Computed Young's modulus and isotopically pure lattice thermal conductivity at 300 K of crystals of space group R-3m

We calculated Young's modulus and isotopically pure lattice thermal conductivity at 300 K for 15 crystals of space group R-3m. The method was PET-MAD-S 1.6. The program was UPET. The results are listed below.

| crystal | Young's modulus (GPa) | lattice thermal conductivity at 300 K, single isotopes (W/(m K)) |
|---|---|---|
| K4ZnAs2 | 23.4 | 1 |
| Sr2AsBr | 48.7 | 1 |
| CsLaTe2 | 36.3 | 2 |
| Sr2PBr | 50.0 | 2 |
| KLaTe2 | 39.0 | 2 |
| Y2ScInN4 | 260.7 | 8 |
| Sc3GaN4 | 326.2 | 8 |
| Sc4GaN5 | 338.8 | 9 |
| HfGe5N8 | 371.4 | 12 |
| InCuO2 | 100.3 | 19 |
| Sc3AlN4 | 389.4 | 20 |
| MgGeN2 | 373.0 | 22 |
| Ge3Sn3N8 | 299.0 | 31 |
| Ge5SnN8 | 375.1 | 33 |
| Si3Ge3N8 | 515.1 | 50 |

The isotopically pure lattice thermal conductivities at 300 K mostly follow the Young's moduli. A crystal with a higher Young's modulus usually has a higher isotopically pure lattice thermal conductivity at 300 K. Compare Sc3GaN4 with InCuO2. The Young's modulus of Sc3GaN4, 326.2 GPa, is higher than the 100.3 GPa of InCuO2. The isotopically pure lattice thermal conductivity at 300 K of Sc3GaN4, 8 W/(m K), is lower than the 19 W/(m K) of InCuO2. This goes against the tendency. HfGe5N8 and Ge3Sn3N8 are a further exception. HfGe5N8 has the higher Young's modulus, at 371.4 GPa against 299.0 GPa. Its isotopically pure lattice thermal conductivity at 300 K is still lower, at 12 W/(m K) against 31 W/(m K). The 5 crystals that contain germanium have a mean isotopically pure lattice thermal conductivity at 300 K of 30 W/(m K). The others have a mean of 7 W/(m K). HfGe5N8 and Ge5SnN8 have nearly the same Young's modulus, 371.4 GPa and 375.1 GPa. Their isotopically pure lattice thermal conductivities at 300 K differ clearly, at 12 W/(m K) and 33 W/(m K).